## Band gaps in crystals of space group I-42d

For 8 crystals of space group I-42d, the band gaps given below were calculated with HSE12s using VASP 6.6.1. The crystal structures were relaxed beforehand with r2SCAN. Mean atomic masses derive from the formulas, not from the calculations.

| crystal | mean atomic mass (u) | band gap (eV) |
|---|---|---|
| SiSnP2 | 52.19 | 0.00 |
| SiPbP2 | 74.31 | 0.19 |
| GaAgTe2 | 108.20 | 1.28 |
| CdSiP2 | 50.61 | 1.97 |
| AgGaS2 | 60.43 | 2.43 |
| AgBO2 | 37.67 | 3.22 |
| NaBO2 | 16.45 | 8.56 |
| LiBO2 | 12.44 | 9.59 |

- Band gap and mean atomic mass tend to move in opposite directions, a larger band gap mostly going with a lower mean atomic mass.
- GaAgTe2 departs from this: its band gap is larger than that of SiSnP2 (1.28 eV against 0.00 eV), yet its mean atomic mass is higher (108.20 u against 52.19 u).
- The mean band gap is 7.12 eV for the 3 crystals that contain boron and 1.17 eV for the remainder.